### Band gaps of crystals of space group Cmcm

This table gathers calculated band gaps for 6 crystals of space group Cmcm. The calculations were done in GPAW 26.7.0 with LDA. The geometries were not relaxed in this step, but earlier with rev-vdW-DF2. We list the mean atomic mass for reference. It is worked out from the formula, not from the calculations.

```
crystal,band gap (eV),mean atomic mass (u)
AlB2P3,0.505,23.59
SnS,0.247,75.38
GeSe,0.343,75.80
SnSe,0.171,98.84
SnTe,0.000,123.16
CeTe3,0.000,130.73
```

Replacing one element by heavier members of its group, SnS 0.247 eV, SnSe 0.171 eV, SnTe 0.000 eV, lowers the band gap each time. On the whole, the band gap goes down as the mean atomic mass goes up: where the mean atomic mass is higher, the band gap tends to be smaller. GeSe and SnS go against this. Although GeSe has the higher mean atomic mass of the two, 75.80 u against 75.38 u, its band gap is larger, 0.343 eV against 0.247 eV.